Collected here are 11 crystals of space group Cm together with their bulk modulus and formation energy, as calculated in MACE 0.3.16 with MACE-MPA-0.

```
crystal      bulk modulus (GPa)  formation energy (eV/atom)
HfCrCN                      235                      -0.759
GaInBP3                      76                      -0.062
AlGa4BAs6                    69                      -0.216
Sc3AlGaN5                   195                      -1.373
Al3GaSbAs2P                  71                      -0.379
Al5Ni2Cu2Ir                 127                      -0.492
Si7Ge3SnC5                  116                       0.319
ZrCrCN                      206                      -0.678
TiCrCN                      229                      -0.775
YAl4InN6                    152                      -1.108
GeB4                        148                       0.204
```

The bulk modulus and the formation energy largely run against each other: a higher bulk modulus usually comes with a lower formation energy. HfCrCN and Sc3AlGaN5 provide a counterexample. The bulk modulus of HfCrCN is higher (235 GPa against 195 GPa), but the formation energy of HfCrCN is higher (-0.759 eV/atom against -1.373 eV/atom).

The series TiCrCN 229 GPa, ZrCrCN 206 GPa, HfCrCN 235 GPa changes only one element, each time for the next one down the group, but the bulk modulus goes up at some steps and down at others. The highest bulk modulus belongs to HfCrCN (235 GPa) and the lowest to AlGa4BAs6 (69 GPa). The mean bulk modulus is 223 GPa for the 3 crystals that contain chromium and 119 GPa for those that do not.